## Properties of crystals of the WC type: density of states near the Fermi level and Fermi velocity

Calculated values of density of states near the Fermi level and Fermi velocity are given below for 10 crystals of the WC type. All calculations were performed with LDA in Quantum ESPRESSO 7.5. All structures had previously been relaxed using PBE.

```
crystal  DOS within 0.2 eV of the Fermi level (states/eV per atom)  mean Fermi velocity (×10⁵ m/s)
HfAl                                                          1.11                            3.73
TaAl                                                          0.52                            5.64
NbAl                                                          0.71                            4.71
CuAu                                                          0.31                           11.01
MoC                                                           0.21                            5.61
MoN                                                           0.56                            6.15
WN                                                            0.52                            6.99
AlW                                                           0.62                            6.22
TiAl                                                          1.27                            2.90
TiIn                                                          1.56                            2.41
```

- The Fermi velocity ranges from 2.41 ×10⁵ m/s for TiIn to 11.01 ×10⁵ m/s for CuAu.
- In general, the density of states near the Fermi level is lower where the Fermi velocity is higher.
- An exception is seen for AlW and MoC: AlW has the higher Fermi velocity of the two (6.22 ×10⁵ m/s against 5.61 ×10⁵ m/s), yet its density of states near the Fermi level is higher (0.62 states/eV per atom against 0.21 states/eV per atom).